Calculated outward shift of the neighbours, defect formation energy and gap between filled and empty levels are given below for 12 sulfur vacancies. All values were obtained with r2SCAN using VASP.

| crystal | crystal structure | defect | mean outward shift of neighbours (Å) | defect formation energy (eV) | gap between filled and empty levels (eV) |
|---|---|---|---|---|---|
| Pb5Se2S3 | R-3m | S vacancy (site 1 of 2), cell of 29 atoms | −0.1 | 2.4 | 0.435 |
| Mg4TeSe2S | Cm | S vacancy, cell of 31 atoms | −0.2 | 4.8 | 2.130 |
| V2SiS2N2 | P-6m2 | S vacancy, cell of 27 atoms | 0.1 | 2.3 | 0.000 |
| MgCdS2 | R-3m | S vacancy, cell of 27 atoms | −0.2 | 3.0 | 1.835 |
| ZrSnSe2S2 | Cc | S vacancy (3-fold site), cell of 23 atoms | 0.2 | 1.5 | 0.074 |
| TiSn3S8 | R-3m | S vacancy (next to 2 Sn and 1 Ti), cell of 23 atoms | 0.2 | 1.4 | 0.271 |
| HfSiS | P4/nmm | S vacancy, cell of 23 atoms | 0.0 | 3.9 | 0.000 |
| SnPb4S5 | Immm | S vacancy (site 3 of 3), cell of 29 atoms | −0.1 | 2.3 | 0.197 |
| Y2ZnS4 | spinel | S vacancy, cell of 27 atoms | −1.1 | 4.3 | 1.168 |
| ZrSeS | Imma | S vacancy, cell of 23 atoms | 0.3 | 3.4 | 0.000 |
| PtSn3SeS7 | R3m | S vacancy (site 3 of 3), cell of 23 atoms | 0.1 | 2.0 | 0.538 |
| MgPb3S4 | R-3m | S vacancy (next to 6 Pb), cell of 31 atoms | −0.1 | 2.3 | 0.595 |

Crystals that contain magnesium, of which there are 3, have a mean gap between filled and empty levels of 1.520 eV. The rest average 0.298 eV. The gap between filled and empty levels and the outward shift of the neighbours tend to move in opposite directions across the table. The tendency does not hold for the S vacancy in TiSn3S8 and the S vacancy in HfSiS. Although the S vacancy in TiSn3S8 has a larger outward shift of the neighbours (0.2 Å, against 0.0 Å for the S vacancy in HfSiS), its gap between filled and empty levels of 0.271 eV is larger than the 0.000 eV of the S vacancy in HfSiS. Likewise, the S vacancy in PtSn3SeS7 has a larger outward shift of the neighbours than the S vacancy in SnPb4S5 (0.1 Å and −0.1 Å respectively), although its gap between filled and empty levels, 0.538 eV, is larger than the 0.197 eV found for the S vacancy in SnPb4S5. Defect energies are given for neutral defects, with atoms exchanged with the pure elements.